**Crystals that contain yttrium: mean nearest-neighbour distance and density**

The following table gives mean nearest-neighbour distance and density for 10 crystals that contain yttrium. These are calculated values, obtained with SevenNet at the SevenNet-l3i5 level. Mean atomic mass is included for reference. It is set by the formula and is not a calculated quantity.

```
crystal             mean nearest-neighbour distance (Å)  mean atomic mass (u)  density (g/cm³)
YGaPt (P-62m)                                      2.79                117.90            9.789
YNi2 (cubic Laves)                                 2.69                 68.76            7.399
Y3AlC (Pm-3m)                                      2.65                 61.14            4.334
YVSi2 (Pmc2_1)                                     2.56                 49.00            4.544
LuYIr6B3C (P-6m2)                                  2.36                121.80           15.056
La3YO6 (Pm)                                        2.36                 60.16            6.250
LuYBi2O6 (P3m1)                                    2.32                 77.78            8.869
YScBi2O6 (P3m1)                                    2.28                 64.78            7.577
YSc2AlO6 (P-6m2)                                   2.03                 30.18            3.981
YSc2Al3O9 (Cmmm)                                   1.93                 26.92            4.473
```

Of the crystals listed, LuYIr6B3C has the highest density (15.056 g/cm³) and YSc2AlO6 the lowest (3.981 g/cm³). Crystals whose density is higher mostly show a higher mean atomic mass as well.

This does not hold for every pair. YVSi2 has the higher density (4.544 g/cm³ against 4.334 g/cm³ for Y3AlC), yet its mean atomic mass is lower: 49.00 u against 61.14 u. Volume per atom accounts for the difference. At 23.4 Å³, the atoms of Y3AlC take up more room than those of YVSi2 at 17.9 Å³, so Y3AlC is less dense even with its heavier atoms. Averaged over the 3 crystals that contain aluminium, the density is 4.263 g/cm³. For the others the mean is 8.498 g/cm³.